# Calculated values of band gaps for crystals of space group P2_13 that contain silicon

Using r2SCAN in GPAW, we calculated the band gaps of 6 crystals of space group P2_13 that contain silicon, which the table below summarizes. All structures used here were relaxed beforehand with PBE. The mean atomic mass is not a calculated result but follows directly from the chemical formula.

| crystal | band gap (eV) | mean atomic mass (u) |
|---|---|---|
| PtSi | 0.00 | 111.58 |
| OsSi | 0.59 | 109.16 |
| RuSi | 0.28 | 64.58 |
| CoSi | 0.00 | 43.51 |
| NiSi | 0.00 | 43.39 |
| FeSi | 0.32 | 41.97 |

The mean atomic mass and the band gap show no clear relation in this set.